## Maximum shift of a host atom and defect formation energy across point defects in crystals that contain selenium

Calculated maximum shift of a host atom and defect formation energy for 12 point defects in crystals that contain selenium follow. Method: SevenNet-0, program: SevenNet 0.13.0.

```
crystal      crystal structure                                                                  defect  max. shift of a host atom (Å)  defect formation energy (eV)
MgZn2SeS2                 P3m1                                       Se interstitial, cell of 25 atoms                            1.0                         2.085
Cd3Hg2SeS4                 R3m                                       Cu interstitial, cell of 31 atoms                            1.1                         0.503
Ba2As2Se5                 P2_1                                       Ba interstitial, cell of 37 atoms                            0.6                        -2.493
SrMgSe2                   R-3m  Se vacancy, −1.5% biaxial strain in the (0001) plane, cell of 27 atoms                            0.3                         2.330
BiSbTe2Se                    –                              Te-on-Bi antisite, sheet, cell of 20 atoms                            0.2                         0.852
PbSe                 rock salt                                        F interstitial, cell of 33 atoms                            0.4                        -2.347
Bi2SeO2                 I4/mmm                                       Cu interstitial, cell of 26 atoms                            0.4                         1.049
MgPb3Te2Se2               R-3m                             Pb vacancy (next to 6 Te), cell of 31 atoms                            0.2                         0.906
PdTeSe                    P3m1                                        H interstitial, cell of 28 atoms                            0.4                         0.438
MgHgTeSe                  P3m1                                     Se-on-Te antisite, cell of 36 atoms                            0.2                        -0.450
ThGeSe                  I4/mmm                                        O interstitial, cell of 31 atoms                            0.7                        -3.026
Zn3Hg2Se5                  R3m                              Se vacancy (site 2 of 5), cell of 29 atoms                            0.7                         1.209
```

In this set, maximum shift of a host atom does not follow defect formation energy in any clear way. Of all entries, the Se vacancy in SrMgSe2 shows the highest defect formation energy (2.330 eV) and the O interstitial in ThGeSe the lowest (-3.026 eV). The 4 crystals that contain magnesium have a mean defect formation energy of 1.218 eV. The others average -0.477 eV. Defects here carry no charge. Energies are given for atoms exchanged with the pure elements.